Band gap and ionisation energy in films that contain silicon

The band gap and ionisation energy of 16 films that contain silicon were calculated with r2SCAN+rVV10, using VASP, and are collected in the table. Before these calculations, all structures were relaxed with PBE.

| crystal | crystal structure | film | band gap (eV) | ionisation energy (eV) |
|---|---|---|---|---|
| SiO2(0001) | P3_221 | 9.2 Å | 4.034 | 8.759 |
| TiSiO4(100) | Cmmm | 12.6 Å | 1.764 | 8.009 |
| Si2SO3(001) | – | 7 Å, S at the surface | 3.303 | 7.359 |
| SnSiO4(010) | Cmmm | 9.8 Å | 1.654 | 7.332 |
| Si2SeO3(001) | – | 7 Å, Se at the surface | 2.807 | 6.754 |
| Si3N4(0001) | P6_3/m | 7.3 Å | 2.268 | 6.022 |
| MgSiP2(010) | Pna2_1 | 8.1 Å | 1.821 | 5.845 |
| MgSiO3(10-11) | R-3 | 7.9 Å | 3.700 | 5.827 |
| Si15Sb2N18(0001) | – | 7 Å, Sb at the surface | 1.699 | 5.442 |
| SiSnSeO3(100) | – | 9 Å, Se at the surface | 0.552 | 5.327 |
| SiC(10-10) | wurtzite | 8.0 Å, H-capped | 3.353 | 5.187 |
| TiSi3C4(11-20) | P3m1 | 7.8 Å | 0.993 | 4.878 |
| SiGe5(11-20) | P3m1 | 8.1 Å, H-capped | 1.309 | 4.677 |
| SiGe3(10-10) | P6_3mc | 10.4 Å, H-capped | 0.987 | 4.600 |
| SiSn(0001) | P-6m2 | 21.1 Å, H-capped | 0.366 | 4.522 |
| Si3Pb2C5(100) | C2 | 15.0 Å | 1.052 | 4.170 |

A higher ionisation energy generally goes with a larger band gap in this set. SnSiO4(010) and SiC(10-10) run counter to this trend. The ionisation energy is 7.332 eV for SnSiO4(010) and 5.187 eV for SiC(10-10), whereas the band gap is 1.654 eV and 3.353 eV, so that the band gap of SnSiO4(010) is smaller despite its higher ionisation energy.